Computed band gap and ionisation energy of selected films that contain zinc

The table lists the band gap and ionisation energy of 12 films that contain zinc, calculated with HSE06@PBE in GPAW 26.7.0. The calculations used structures previously relaxed with PBE.

```
crystal               crystal structure                     film  band gap (eV)  ionisation energy (eV)
ZnSb(100)                          Pbca                    9.4 Å          1.304                   5.092
ZnCdHgTe3(010)                     Imm2                    6.9 Å          1.817                   5.537
Mg2Zn3SnSe3S3(10-10)               P31m                   18.1 Å          1.931                   5.199
Mg2ZnO3(001)                       Immm                    4.5 Å          2.012                   5.291
ZnHgS2(11-20)                       R3m                    8.1 Å          2.257                   6.601
ZnTe(10-10)                           –  11 Å, Te at the surface          2.371                   5.713
Zn2TeS(11-20)                       R3m                    8.2 Å          2.619                   6.047
MgZnSe2(11-20)                      R3m                   16.6 Å          2.834                   6.572
MgZnO2(11-20)                       R3m                    8.2 Å          3.579                   6.990
ZnBeSe2(11-20)                     P3m1                    7.7 Å          3.611                   6.562
ZnSiN2(010)                      Pna2_1                   15.8 Å          3.935                   7.108
Mg3Zn2O5(010)                      Immm                    8.6 Å          4.030                   6.561
```

With 7.108 eV, ZnSiN2(010) shows the highest ionisation energy of the crystals listed, whereas ZnSb(100) shows the lowest ionisation energy, 5.092 eV. The data show a tendency for the ionisation energy to be higher in crystals whose band gap is larger. The tendency does not hold for Mg3Zn2O5(010) relative to ZnHgS2(11-20): with 4.030 eV against 2.257 eV, Mg3Zn2O5(010) has the larger band gap, but its ionisation energy of 6.561 eV is lower than that of ZnHgS2(11-20), 6.601 eV.